For 12 crystals of three elements, the density, maximum atomic spin moment and volume per atom were computed with PBE using Quantum ESPRESSO, and the results are collected in the following table. The mean atomic mass in the table is not a calculated result but follows from the chemical formula.

```
crystal     structure  density (g/cm³)  max. spin moment of an atom (μB)  mean atomic mass (u)  volume per atom (Å³)
CdNiS2           P3m1              4.7                               0.9                 58.81                20.921
MgNi2O4        spinel              4.8                               0.8                 29.38                10.190
CdCuF4         I4/mcm              5.4                               0.7                 41.99                12.901
CoNiSi   half-Heusler              6.2                               1.3                 48.57                12.920
V6GaSi           Pm-3              6.3                               0.2                 50.43                13.348
AlCoCu2         P-3m1              7.1                               1.8                 53.25                12.471
Fe8CN           Fm-3m              7.2                               2.8                 47.28                10.915
YMnBi2         I4/mmm              8.9                               3.8                140.45                26.091
CoNi2Ru         F-43m              9.6                               2.0                 69.35                11.998
CoNi2Pd          Cmmm              9.6                               2.0                 70.68                12.172
MnFePd6        P4/mmm             10.4                               3.9                 93.66                14.888
FeCoPt           P3m1             13.0                               2.8                103.29                13.163
```

Of the crystals listed, MnFePd6 has the largest maximum atomic spin moment, 3.9 μB, and V6GaSi has the smallest maximum atomic spin moment, 0.2 μB. A broad positive relation between maximum atomic spin moment and density is observed: a larger maximum atomic spin moment mostly goes with a higher density. A counterexample is CdNiS2, whose maximum atomic spin moment (0.9 μB) is larger than that of V6GaSi (0.2 μB) but whose density (4.7 g/cm³) is lower than the value for V6GaSi (6.3 g/cm³). Separating the 3 crystals that contain iron from the others gives mean maximum atomic spin moments of 3.2 μB and 1.5 μB, respectively.